# Calculated formation energy, density and lattice parameter a of crystals of space group P4mm that contain carbon

A table of 7 crystals of space group P4mm that contain carbon is given below, with the formation energy, density and lattice parameter a of each. These quantities were computed with PBE, and the unnamed code was used for the calculations.

| crystal | formation energy (eV/atom) | density (g/cm³) | a (Å) |
|---|---|---|---|
| NbCr2RuC2 | 0.03 | 7.9 | 3.09 |
| Hf3TiC2N2 | -1.33 | 11.3 | 3.22 |
| ZrNbCN | -1.06 | 7.4 | 3.22 |
| Ti2HgC2 | -0.02 | 6.2 | 4.01 |
| LaB5C | -0.33 | 5.0 | 4.17 |
| La3Ti3Al2C2 | -0.19 | 5.2 | 4.53 |
| Y3Ti3Al2C2 | -0.36 | 4.3 | 4.54 |

As a rule, crystals with a larger lattice parameter a are seen to have a lower density, although there are exceptions. An exception to this tendency is formed by Hf3TiC2N2 and NbCr2RuC2. The lattice parameter a of Hf3TiC2N2 is larger (3.22 Å against 3.09 Å), yet its density (11.3 g/cm³) is higher than that of NbCr2RuC2 (7.9 g/cm³). The lattice parameter a ranges from 3.09 Å for NbCr2RuC2 to 4.54 Å for Y3Ti3Al2C2.